## Computed values of effective hole mass and band gap for crystals that contain carbon

This table presents the effective hole mass and band gap of 11 crystals that contain carbon. The values were computed with LAK using VASP 6.6.1. The atomic positions and cell shapes had been optimized beforehand with PBE. The mean atomic mass is not a result of the calculations but follows directly from the chemical formula.

```
crystal	structure	hole mass (mₑ)	band gap (eV)	mean atomic mass (u)
CaMgC4	Cm	6.512	2.699	19
TiC2O6	C222	2.117	3.103	19
Si2CSO	Cc	1.984	3.256	23
Si2GeSn2CN8	Pm	1.819	1.546	35
TiSiC2	R3m	1.429	1.704	25
TiSiC2	P3m1	0.664	1.586	25
Si5PbC6	P3m1	0.641	0.759	35
Si5GeC6	P31m	0.625	3.229	24
Si6GeSnC8	Cm	0.562	1.556	28
HfSiC2	P6_3mc	0.551	1.578	58
Si3Sn2C5	P3m1	0.540	1.675	38
```

As a rule, those crystals whose mean atomic mass is higher have an effective hole mass that is smaller. Not every crystal fits. Si2GeSn2CN8 has a higher mean atomic mass than Si5GeC6 (35 u against 24 u), but a larger effective hole mass (1.819 mₑ against 0.625 mₑ). The effective hole mass is largest for CaMgC4, with 6.512 mₑ, and smallest for Si3Sn2C5, with 0.540 mₑ.